## Calculated minimum direct gap and effective hole mass for crystals of space group Imm2

Calculations with rSCAN in VASP gave minimum direct gap and effective hole mass for 9 crystals of space group Imm2, as tabulated below. Structural relaxation was done separately, with PBEsol, before these runs. Unlike the other columns, mean atomic mass follows from the formula alone.

| crystal | minimum direct gap (eV) | mean atomic mass (u) | hole mass (mₑ) |
|---|---|---|---|
| Al2Ga3Sb5 | 0.938 | 87.19 | 0.1 |
| Ga2InAs2P | 0.764 | 72.51 | 0.1 |
| Al2Ga3As5 | 1.479 | 63.77 | 0.2 |
| MgZn2Cd2Te5 | 1.639 | 101.79 | 0.3 |
| Al2Ga3P5 | 2.009 | 41.80 | 0.3 |
| Al5As2P3 | 1.802 | 37.77 | 0.3 |
| CaMgTi2O6 | 2.767 | 25.61 | 1.0 |
| Si2GeSnO8 | 3.310 | 31.29 | 1.4 |
| CaTi2PbO6 | 2.266 | 43.90 | 1.4 |

Minimum direct gap and effective hole mass tend to rise together: where minimum direct gap is larger, effective hole mass is usually larger. CaMgTi2O6 and CaTi2PbO6 run against this tendency. CaMgTi2O6 has the larger minimum direct gap, 2.767 eV against 2.266 eV, yet its effective hole mass is smaller: 1.0 mₑ against 1.4 mₑ. Minimum direct gap is largest for Si2GeSnO8 (3.310 eV) and smallest for Ga2InAs2P (0.764 eV). Mean minimum direct gap is 2.781 eV for the 3 crystals that contain oxygen and 1.438 eV for the rest. Replacing one element by the next heavier one in its group lowers minimum direct gap each time: Al2Ga3P5 2.009 eV, Al2Ga3As5 1.479 eV, Al2Ga3Sb5 0.938 eV.